This page collects 7 crystals of space group P3m1 that contain tellurium together with their band gaps, which we calculated with r2SCAN+D3(BJ) using GPAW 26.7.0. Before these calculations, all structures were relaxed with PBE. Note on the columns: the mean atomic mass follows from the formula alone and does not depend on the calculations.

| crystal | band gap (eV) | mean atomic mass (u) |
|---|---|---|
| MgZn3Te4 | 1.73 | 91 |
| MgZn2CdTe4 | 1.53 | 97 |
| MgZnCdTe3 | 1.39 | 97 |
| Zn3CdTe4 | 1.30 | 102 |
| Cd2Hg2TeS3 | 0.00 | 106 |
| Zn3HgTe4 | 0.75 | 113 |
| Cd2HgTe3 | 0.41 | 135 |

- On the whole, the band gap runs against the mean atomic mass: where the mean atomic mass is higher, the band gap tends to be smaller.
- Zn3HgTe4 and Cd2Hg2TeS3 break the pattern: Zn3HgTe4 has the higher mean atomic mass of the two (113 u versus 106 u), and still its band gap (0.75 eV) is larger than that of Cd2Hg2TeS3 (0.00 eV).
- If we separate out the 3 crystals that contain mercury, their mean band gap is 0.39 eV, against 1.49 eV for the remainder of the table.
- Of all the crystals in the table, MgZn3Te4 has the largest band gap at 1.73 eV, while Cd2Hg2TeS3 has the smallest at 0.00 eV.